### Screening of crystals of space group P-1 that contain oxygen: lattice parameter c, lattice parameter b and mean nearest-neighbour distance

Calculations with PBE in the unnamed plane-wave code provided the lattice parameter c, lattice parameter b and mean nearest-neighbour distance of 7 crystals of space group P-1 that contain oxygen, which are presented in the following table. The mean atomic mass requires no calculation of the kind reported here, since it is fixed by the chemical formula.

\begin{tabular}{lrrrr}
\hline
crystal & c (Å) & b (Å) & mean nearest-neighbour distance (Å) & mean atomic mass (u) \\
\hline
Y4Ti3NiO12 & 7.67 & 5.691 & 2.05 & 37.50 \\
NaNbH3O & 5.89 & 5.146 & 1.96 & 22.49 \\
NaTaH3O & 5.85 & 5.117 & 1.95 & 37.16 \\
LiNbH3O & 5.61 & 5.118 & 1.90 & 19.81 \\
NbAgH3O & 6.30 & 5.165 & 1.87 & 36.63 \\
CaGe2O5 & 6.99 & 5.594 & 1.86 & 33.17 \\
NaVH3O & 5.59 & 5.101 & 1.86 & 15.49 \\
\hline
\end{tabular}

Y4Ti3NiO12 shows the largest lattice parameter c in the set, 7.67 Å, while the smallest lattice parameter c, 5.59 Å, is found for NaVH3O. A positive relation between lattice parameter b and lattice parameter c is apparent. Crystals whose lattice parameter b is larger generally have a larger lattice parameter c, though not in every case. One departure from the trend concerns LiNbH3O and NaTaH3O. With 5.118 Å against 5.117 Å, LiNbH3O has the larger lattice parameter b, but its lattice parameter c (5.61 Å) is smaller than that of NaTaH3O (5.85 Å). The 3 crystals that contain sodium have a mean lattice parameter c of 5.78 Å, compared with 6.64 Å for the remaining ones. No steady trend in lattice parameter c is seen when one element is exchanged for the one below it in its group: NaVH3O 5.59 Å, NaNbH3O 5.89 Å, NaTaH3O 5.85 Å.